# Calculated bulk modulus, band gap and Debye temperature of crystals of space group Pmn2_1

Calculated values of bulk modulus, band gap and Debye temperature are reported here for 8 crystals of space group Pmn2_1. All calculations used PBE as implemented in VASP 6.6.1.

```
crystal,bulk modulus (GPa),band gap (eV),elastic Debye temperature (K)
GaAlSb2,47.52,0.437,265
Si2Ge3Sn,62.66,0.239,363
LuHO2,108.24,4.344,423
FeTeS,113.57,0.297,448
OsAsP,186.89,0.733,474
FePCl,83.41,0.614,478
ZrTiN,183.17,0.000,550
ZrGeO4,197.76,1.767,628
```

The data show a tendency for bulk modulus to increase with Debye temperature: entries with a higher Debye temperature mostly have a higher bulk modulus. The tendency does not hold for FePCl compared with FeTeS. With Debye temperature values of 478 K and 448 K, their bulk moduli are 83.41 GPa and 113.57 GPa, so the bulk modulus of FePCl is lower. The Debye temperature of OsAsP (474 K) is close to that of FePCl (478 K), while their bulk moduli are 186.89 GPa and 83.41 GPa. The bulk modulus ranges from 47.52 GPa for GaAlSb2 to 197.76 GPa for ZrGeO4.